Results: work function and density of states near the Fermi level of films that contain ruthenium

This page collects the work function and density of states near the Fermi level of 8 films that contain ruthenium, as calculated with PBEsol in CP2K. For the structures, we used geometries relaxed with PBE.

| crystal | crystal structure | film | work function (eV) | DOS within 0.2 eV of the Fermi level (states/eV per atom) |
|---|---|---|---|---|
| AlRuW(11-20) | P3m1 | 5.7 Å | 4.432 | 0.8 |
| TaNbRu2(110) | P4/mmm | 6.5 Å | 4.882 | 0.9 |
| Ru2SbP(100) | Pmn2_1 | 4.7 Å | 4.722 | 1.0 |
| NiPdRuSi6(100) | I4mm | 3.9 Å | 4.498 | 0.5 |
| AlRu(110) | CsCl type | 4.2 Å | 4.970 | 1.6 |
| Ir2Ru(0001) | CdI2 type | 20.1 Å | 5.600 | 1.0 |
| Ni2RuSi6(100) | I4/mmm | 3.9 Å | 4.544 | 0.5 |
| Al3Ru5Ge2(110) | – | 11 Å, Ge at the surface | 4.843 | 0.8 |

Ir2Ru(0001) has the largest work function in the table, at 5.600 eV, while AlRuW(11-20) has the smallest work function, at 4.432 eV. Crystals with a larger work function mostly show a higher density of states near the Fermi level as well, with some exceptions. This does not hold for Ni2RuSi6(100) and AlRuW(11-20). The work function of Ni2RuSi6(100) is larger (4.544 eV against 4.432 eV), but its density of states near the Fermi level of 0.5 states/eV per atom is lower than the 0.8 states/eV per atom of AlRuW(11-20).